Calculated density of states near the Fermi level and volume per atom of crystals of two elements

For 11 crystals of two elements, the density of states near the Fermi level and volume per atom were calculated with VASP 6.6.1 at the r2SCAN level and are given in the table.

\begin{tabular}{lrrr}
\hline
crystal & structure & DOS within 0.2 eV of the Fermi level (states/eV per atom) & volume per atom (Å³) \\
\hline
La2Tl & P6\_3/mmc & 1.424 & 32.7 \\
RbAu5 & P6/mmm & 0.214 & 22.0 \\
KAu5 & P6/mmm & 0.209 & 21.4 \\
CuS & R3m & 0.770 & 17.2 \\
TiMo & P4/nmm & 1.323 & 16.2 \\
Ti3Al4 & I4/mmm & 0.699 & 16.1 \\
Pd3Ir & C2/c & 1.417 & 14.7 \\
RuMo & C2 & 0.919 & 14.6 \\
V7Ru & I4/mmm & 1.094 & 13.2 \\
AlCu & P2/m & 0.303 & 13.2 \\
FeCu3 & Cu3Au type & 1.138 & 11.9 \\
\hline
\end{tabular}

No clear relation between the density of states near the Fermi level and the volume per atom can be seen in this table. Of all crystals in the table, La2Tl has the highest density of states near the Fermi level, at 1.424 states/eV per atom. KAu5 has the lowest, at 0.209 states/eV per atom. The density of states near the Fermi level of La2Tl is 1.424 states/eV per atom and that of Pd3Ir is 1.417 states/eV per atom, almost equal. Their volumes per atom differ clearly, 32.7 Å³ against 14.7 Å³.